# Crystals of space group P3m1 that contain arsenic compared by elastic constant C13, lattice parameter a, formation energy and estimated Vickers hardness

Below are SevenNet-0 values of elastic constant C13, lattice parameter a, formation energy and estimated Vickers hardness for 11 crystals of space group P3m1 that contain arsenic, obtained with SevenNet 0.13.0.

```
crystal	C13 (GPa)	a (Å)	formation energy (eV/atom)	estimated Vickers hardness (GPa)
Al2AsP	50.22	3.97	-0.57	5.39
Al4As3P	44.17	4.00	-0.52	5.26
Al2GaAs3	38.78	4.06	-0.45	4.77
In3SbAsN	38.19	4.12	0.15	1.51
AlGa2SbAs2	34.01	4.15	-0.31	3.36
Al3SbAs2	38.64	4.15	-0.37	3.65
Ga3SbAs2	30.78	4.16	-0.26	2.82
In4As3P	28.53	4.32	-0.22	2.78
In3SbAsP	29.10	4.41	-0.16	2.07
In3SbAs2	30.11	4.48	-0.18	2.03
Al2In4Sb5As	31.94	4.52	-0.14	1.95
```

A larger lattice parameter a tends to go with a lower elastic constant C13. One departure: Al2In4Sb5As exceeds In4As3P in lattice parameter a (4.52 Å against 4.32 Å), while its elastic constant C13 of 31.94 GPa is higher than the 28.53 GPa of In4As3P.

The elastic constant C13 drops monotonically down the group (Al3SbAs2 38.64 GPa, Ga3SbAs2 30.78 GPa, In3SbAs2 30.11 GPa). The elastic constant C13 ranges from 28.53 GPa for In4As3P to 50.22 GPa for Al2AsP.

Such calculations do not show whether all of these crystals can be made, and some exist only on paper.